# Calculated elastic constant C13, Young's modulus, mean nearest-neighbour distance and elastic constant C11 of crystals of space group P6_3mc that contain oxygen

Listed here are the elastic constant C13, Young's modulus, mean nearest-neighbour distance and elastic constant C11 of 6 crystals of space group P6_3mc that contain oxygen, as obtained from PBEsol calculations run in the unnamed plane-wave code.

| crystal | C13 (GPa) | Young's modulus (GPa) | mean nearest-neighbour distance (Å) | C11 (GPa) |
|---|---|---|---|---|
| CaHgSO | 50.4 | 56 | 2.29 | 104 |
| YInCO | 83.8 | 181 | 2.21 | 259 |
| CaGaAsO | 35.1 | 96 | 2.12 | 142 |
| YAlCO | 105.5 | 255 | 2.00 | 300 |
| Mg2Pd3O8 | 91.7 | 140 | 1.98 | 272 |
| MgZn2O3 | 100.9 | 115 | 1.97 | 200 |

If one sorts the crystals by elastic constant C13, the mean nearest-neighbour distance mostly moves the other way: a higher elastic constant C13 tends to come with a smaller mean nearest-neighbour distance. One exception is CaHgSO. Its elastic constant C13 is higher than that of CaGaAsO (50.4 GPa against 35.1 GPa), and still its mean nearest-neighbour distance, at 2.29 Å, is larger than that of CaGaAsO, at 2.12 Å. No crystal in the table exceeds the mean nearest-neighbour distance of CaHgSO, which is 2.29 Å, and none falls below that of MgZn2O3, which is 1.97 Å.